We ran HSE06 calculations in the unnamed plane-wave code for 8 films that contain germanium. The table shows the resulting electron affinity, band gap and ionisation energy. Before the calculations, the structures were relaxed with PBEsol.

| crystal | crystal structure | film | electron affinity (eV) | band gap (eV) | ionisation energy (eV) |
|---|---|---|---|---|---|
| GeO2(0001) | P3_121 | 13.3 Å | 4.490 | 5.178 | 9.67 |
| LiGeBO4(100) | I-4 | 6.8 Å | 2.671 | 4.296 | 6.97 |
| GeTe2O6(010) | P2_1/c | 13.8 Å | 3.787 | 3.878 | 7.67 |
| CdGeN2(010) | – | 14 Å, Cd at the surface | 4.286 | 2.185 | 6.47 |
| Ge3Br(111) | – | 10 Å, H-capped, Br at the surface | 4.909 | 0.973 | 5.88 |
| Ge3F(111) | – | 10 Å, H-capped, F at the surface | 6.728 | 0.939 | 7.67 |
| TiNiGe(110) | – | 8 Å, Ge at the surface | 3.829 | 0.432 | 4.26 |
| TiPtGe(110) | half-Heusler | 10.5 Å | 4.083 | 0.386 | 4.47 |

Of all crystals here, Ge3F(111) has the largest electron affinity (6.728 eV) and LiGeBO4(100) the smallest electron affinity (2.671 eV). Sorted by electron affinity, the crystals show no clear pattern in ionisation energy. The 3 crystals that contain oxygen have a mean electron affinity of 3.649 eV. For the others, the mean is 4.767 eV.